The table lists band gap and lattice parameter a for 7 crystals of space group P312, calculated with LDA in GPAW. Unlike the other values, the mean atomic mass is not computed. It is derived from the formula.

| crystal | band gap (eV) | a (Å) | mean atomic mass (u) |
|---|---|---|---|
| V6SbN2 | 0.000 | 5.441 | 51 |
| V6BiN2 | 0.000 | 5.513 | 60 |
| GaWBiO6 | 1.418 | 5.134 | 62 |
| GaBiSeO6 | 1.507 | 5.004 | 50 |
| CdSnPbCl6 | 1.569 | 6.870 | 72 |
| GaBiTeO6 | 2.358 | 5.137 | 56 |
| GaBiSO6 | 2.408 | 4.873 | 45 |

The lattice parameter a of CdSnPbCl6, 6.870 Å, is the largest in the table. That of GaBiSO6, 4.873 Å, is the smallest. As a tendency, lattice parameter a is larger in crystals whose mean atomic mass is higher. The tendency does not hold for GaWBiO6 and V6SbN2. Although the mean atomic mass of GaWBiO6 (62 u) is higher than that of V6SbN2 (51 u), its lattice parameter a (5.134 Å) is smaller than that of V6SbN2 (5.441 Å). Synthesizability is not addressed here. Some of the crystals are known only on paper.